Listed below are 12 crystals of space group P4/m together with their formation energy, elastic constant C13, elastic constant C12 and minimum optical phonon frequency. These values were obtained from calculations with PET-OMat-S performed in UPET.

\begin{tabular}{lrrrr}
\hline
crystal & formation energy (eV/atom) & C13 (GPa) & C12 (GPa) & min. optical phonon at Γ (cm⁻¹) \\
\hline
Cs2CdSnI6 & -1.08 & 18 & 5.65 & -46.40 \\
MgZr11Si8 & -0.84 & 81 & 54.35 & 107.59 \\
HfTi5Ge4 & -0.65 & 79 & 60.03 & 99.46 \\
Li2NbVSe6 & -0.59 & 49 & 43.01 & -150.98 \\
Zn4GaNi5 & -0.28 & 140 & 87.34 & 77.91 \\
Mg4GaNi5 & -0.22 & 91 & 46.96 & 87.35 \\
GaCd4Ni5 & -0.05 & 97 & 71.97 & 52.88 \\
Li4GaNi5 & -0.05 & 79 & 43.13 & 81.97 \\
Fe5Co4Pd & -0.01 & 159 & 105.65 & 96.29 \\
GaNi5Hg4 & 0.10 & 107 & 84.00 & 44.82 \\
Ta2In3 & 0.26 & 68 & 97.56 & 51.66 \\
Ga3W2 & 0.30 & 143 & 163.87 & 56.09 \\
\hline
\end{tabular}

The elastic constant C12 was highest for Ga3W2, at 163.87 GPa, and lowest for Cs2CdSnI6, at 5.65 GPa. A tendency was apparent for the elastic constant C13 to be higher in crystals whose elastic constant C12 was higher. A comparison of Ta2In3 and Mg4GaNi5 gave a contrary result: Ta2In3 had a higher elastic constant C12 (97.56 GPa, against 46.96 GPa for Mg4GaNi5), but its elastic constant C13 was lower (68 GPa, against 91 GPa). Imaginary phonon frequencies were recorded in the table as negative values, and they indicated that the structure could not be stable in this form.